For 7 crystals of space group Imm2, the product of resistivity and mean free path and Drude plasma energy were calculated with PBE in GPAW 26.7.0. The results are given in the following table. The mean atomic mass is not a calculated result. It follows directly from the chemical formula.

```
crystal  resistivity × mean free path (×10⁻¹⁶ Ω m²)  mean atomic mass (u)  Drude plasma energy (eV)
TaNbWC3                                       7.751                    82                      6.83
TaAl3                                        11.557                    65                      6.03
Al2NiCu                                       9.429                    44                      6.37
RhRu3                                         5.208                   102                      7.41
TiAl3                                        13.513                    32                      5.04
Al2CuAg                                      12.100                    56                      6.58
HfTaWC3                                       9.140                    97                      6.26
```

As a rule, though not without exceptions, the crystals with the larger product of resistivity and mean free path are those with the lower Drude plasma energy. One exception is Al2CuAg, compared with HfTaWC3. Although the product of resistivity and mean free path of Al2CuAg is larger (12.100 ×10⁻¹⁶ Ω m² against 9.140 ×10⁻¹⁶ Ω m²), its Drude plasma energy (6.58 eV) is higher than that of HfTaWC3 (6.26 eV).